Crystals that contain tin: density of states near the Fermi level and Fermi velocity

The table lists the density of states near the Fermi level and Fermi velocity of 12 crystals that contain tin, which we calculate with r2SCAN in VASP. A relaxation with PBEsol precedes these calculations and fixes the structures.

```
crystal      structure  DOS within 0.2 eV of the Fermi level (states/eV per atom)  mean Fermi velocity (×10⁵ m/s)
SiGeSn2            R3m                                                       0.15                           4.880
SnS          NiAs type                                                       0.17                           6.418
SnC          NiAs type                                                       0.27                           6.137
AuSn         NiAs type                                                       0.30                          11.806
CuAuPdSn          P3m1                                                       0.41                           7.878
MgCdAgSn         F-43m                                                       0.44                          11.090
GeSnPbC           P3m1                                                       0.48                           6.863
MoSnPbC           Pmm2                                                       0.54                           4.055
NbSiSnC           Pmm2                                                       0.57                           3.654
MnNiRhSn         F-43m                                                       0.69                           4.304
Sc3Sn       Cu3Au type                                                       1.96                           2.045
ErAuSn    half-Heusler                                                       2.50                           0.399
```

A higher density of states near the Fermi level tends to go with a lower Fermi velocity in this set. One exception involves MgCdAgSn and SiGeSn2. The density of states near the Fermi level of MgCdAgSn is higher (0.44 states/eV per atom against 0.15 states/eV per atom), but its Fermi velocity is higher (11.090 ×10⁵ m/s against 4.880 ×10⁵ m/s). ErAuSn shows the highest density of states near the Fermi level in the table (2.50 states/eV per atom), while SiGeSn2 shows the lowest (0.15 states/eV per atom).